The table covers 8 crystals of space group R-3m that contain copper. For each one it lists the volume per atom and degree of spin polarisation near the Fermi level, as calculated in the unnamed code with PBE.

| crystal | volume per atom (Å³) | degree of spin polarisation (%) |
|---|---|---|
| Mg4CuO5 | 9.665 | 100.00 |
| CoCu | 11.468 | 63.72 |
| Co2Cu3 | 11.542 | 60.85 |
| Zn2Cu3O5 | 9.851 | 46.32 |
| AlCoCu2 | 12.514 | 40.68 |
| Co3Cu3Sn2 | 13.791 | 38.31 |
| FeCu4 | 11.935 | 35.21 |
| Ni2Cu5 | 11.578 | 18.64 |

The highest degree of spin polarisation near the Fermi level in the table belongs to Mg4CuO5, at 100.00 %, and the lowest to Ni2Cu5, at 18.64 %. Compare volume per atom and degree of spin polarisation near the Fermi level and you find that the larger the volume per atom, the lower the degree of spin polarisation near the Fermi level, in most but not all cases. AlCoCu2 and Ni2Cu5 run against this: AlCoCu2 has the larger volume per atom (12.514 Å³ against 11.578 Å³), yet its degree of spin polarisation near the Fermi level is higher (40.68 % against 18.64 %). A similar volume per atom does not mean a similar degree of spin polarisation near the Fermi level. For CoCu the values are 11.468 Å³ and 63.72 %, for Ni2Cu5 they are 11.578 Å³ and 18.64 %. As a rule, volumes from PBE are slightly larger than measured, so the densities are slightly underestimated.